Listed here are 10 gold-doped crystals with their density of states near the Fermi level and substitution energy. The values come from calculations with HSE06, run in the unnamed code.

\begin{tabular}{lrrrr}
\hline
crystal & crystal structure & defect & DOS within 0.4 eV of the Fermi level (states/eV per atom) & substitution energy (eV) \\
\hline
CuSn & NiAs type & Au-doped, cell of 32 atoms & 0.25 & -0.282 \\
Cu3Pd & Cu3Au type & Au-doped, cell of 32 atoms & 0.21 & 0.195 \\
InPd3 & I4/mmm & Au-doped, cell of 32 atoms & 0.27 & 0.223 \\
CuPt7 & Fm-3m & Au-doped, cell of 32 atoms & 0.81 & 0.502 \\
TaPd3 & I4/mmm & Au-doped, cell of 36 atoms & 0.28 & 0.711 \\
TiPt3 & P6\_3/mmc & Au-doped, cell of 32 atoms & 0.27 & 1.188 \\
WSi2 & I4/mmm & Au-doped, cell of 27 atoms & 0.25 & 3.293 \\
HfN & rock salt & Au-doped, cell of 54 atoms & 0.22 & 5.946 \\
MoN & P6\_3/mmc & Au-doped, cell of 32 atoms & 0.31 & 6.155 \\
CoPtO2 & R-3m & Au-doped, cell of 28 atoms & 0.08 & 6.877 \\
\hline
\end{tabular}

Sorting the table by substitution energy does not bring the densities of states near the Fermi level into any clear order. Of the crystals listed, Au-doped CoPtO2 has the highest substitution energy, 6.877 eV, and Au-doped CuSn the lowest, -0.282 eV. For these energies, the defects are taken as neutral and atoms are exchanged with the pure elements.